### Crystals of space group Pmm2: calculated maximum atomic spin moment and volume per atom

Here we have 18 crystals of space group Pmm2, and for each of them the maximum atomic spin moment and volume per atom as calculated with PBEsol. The calculations were run in VASP 6.6.1.

```
crystal	max. spin moment of an atom (μB)	volume per atom (Å³)
TiCr2MoN4	0.116	8.7
Ba2TiRuO6	0.195	12.6
Ti2TaAl3Co6	0.246	12.4
Co2NiPtSi4	0.303	11.9
CoNiSn2	0.314	16.0
CoNiGe2	0.374	12.6
CoNiRu2	1.260	12.0
Ti2TaVO8	1.298	17.1
Co3Ag3Sn2	1.389	15.4
CoCu2RhIr2	1.536	12.6
CoNi2Cu	1.671	10.6
Fe4TeSe3	1.867	15.4
Ta3NbCr2C6	2.041	10.3
CrFeCoNi	2.133	10.5
FeCo3Ni3Pt	2.511	11.2
Fe2CoNi4Pt	2.876	11.3
Fe2Ni2Pd3Pt	3.122	13.0
LiMn2InO4	4.408	10.8
```

Knowing the volume per atom of a crystal in this table tells us little about its maximum atomic spin moment. With volumes per atom of 10.6 Å³ and 10.8 Å³, CoNi2Cu and LiMn2InO4 are nearly level, whereas their maximum atomic spin moments of 1.671 μB and 4.408 μB are not. If we separate out the 4 crystals that contain titanium, their mean maximum atomic spin moment is 0.464 μB, against 1.843 μB for the rest.